### Crystals that contain silicon and their mean nearest-neighbour distance and density

For 19 crystals that contain silicon, this entry gives mean nearest-neighbour distance and density as obtained from SevenNet-0 calculations in SevenNet. Being fixed by the formula, the mean atomic mass is listed for reference and was not calculated.

| crystal | mean atomic mass (u) | mean nearest-neighbour distance (Å) | density (g/cm³) |
|---|---|---|---|
| TiSi3O8 (P2/m) | 21.68 | 1.804 | 4.2 |
| Si7C (I-42m) | 26.08 | 2.105 | 2.5 |
| SiGe3O8 (Cmmm) | 31.16 | 1.847 | 5.6 |
| SiGe4SnN8 (P1) | 39.24 | 1.832 | 5.5 |
| Co2Si (Pnma) | 48.65 | 2.312 | 7.6 |
| Co2NiRuSi4 (R-3m) | 48.75 | 2.424 | 7.0 |
| Ti3VSi2Ge2 (Pm) | 49.50 | 2.492 | 5.5 |
| AlNi6Si (P4/mmm) | 50.90 | 2.461 | 7.7 |
| Hf3Si3N8 (R3) | 52.27 | 1.807 | 7.2 |
| Mn2SiGe (P2_1) | 52.65 | 2.338 | 7.1 |
| Mg2SiGeAs4 (I-4) | 56.13 | 2.459 | 3.8 |
| Fe6Si3Ge2Sn (P3m1) | 56.94 | 2.402 | 6.7 |
| MgCdSi2As4 (I-4) | 61.57 | 2.460 | 4.2 |
| SiPbC2 (R3m) | 64.83 | 2.013 | 7.4 |
| HfVSi2Ge2 (F222) | 71.81 | 2.643 | 7.7 |
| SiGe2Sn (P-4m2) | 73.01 | 2.505 | 4.8 |
| ZrRuSi (Pnma) | 73.46 | 2.587 | 7.4 |
| LaRu3Si2 (P6/mmm) | 83.05 | 2.585 | 8.1 |
| PtSi (CsCl type) | 111.58 | 2.671 | 12.6 |

Of the crystals listed, PtSi has the largest mean nearest-neighbour distance, 2.671 Å, and TiSi3O8 the smallest, 1.804 Å. A higher mean atomic mass goes, on the whole, with a larger mean nearest-neighbour distance.

Against the trend, SiPbC2 combines a higher mean atomic mass than Ti3VSi2Ge2 (64.83 u versus 49.50 u) with a smaller mean nearest-neighbour distance (2.013 Å versus 2.492 Å). Likewise, Hf3Si3N8 has a higher mean atomic mass than Si7C (52.27 u compared with 26.08 u), while its mean nearest-neighbour distance is smaller, at 1.807 Å against 2.105 Å. Close in mean atomic mass at 52.27 u and 52.65 u, Hf3Si3N8 and Mn2SiGe stand well apart in mean nearest-neighbour distance, at 1.807 Å and 2.338 Å. Whether each of these crystals can actually be made is not shown by such calculations. Some of them exist only on paper.